### Mean nearest-neighbour distance and band gap of sheets that contain oxygen

I calculated the mean nearest-neighbour distance and band gap of 16 sheets that contain oxygen with PBEsol, using VASP 6.6.1, and collected the results in the following table.

| crystal | mean nearest-neighbour distance (Å) | band gap (eV) |
|---|---|---|
| Cu2SO | 2.12 | 0.00 |
| CuO | 1.92 | 0.00 |
| ZrTiSeO5 | 1.89 | 0.67 |
| MgGe3Sn2O6 | 2.05 | 2.56 |
| CuSn3O4 | 2.04 | 0.00 |
| ZnSn5O6 | 2.12 | 2.64 |
| Al4TeSeO2 | 2.02 | 0.00 |
| Cu4SO3 | 1.96 | 0.00 |
| CrCuO4 | 1.82 | 0.00 |
| ReWO4 | 2.04 | 0.00 |
| TiO2 | 1.96 | 2.74 |
| NbWO4 | 2.03 | 0.00 |
| Sn4SO3 | 2.19 | 1.76 |
| SnSiO3 | 1.85 | 3.72 |
| CoClO | 1.99 | 0.00 |
| MgGe4SnO6 | 2.02 | 2.35 |

The band gap and the mean nearest-neighbour distance did not appear to be related in any clear way. Sn4SO3 had the largest mean nearest-neighbour distance of all the crystals, 2.19 Å, whereas the mean nearest-neighbour distance of CrCuO4 was the smallest, 1.82 Å.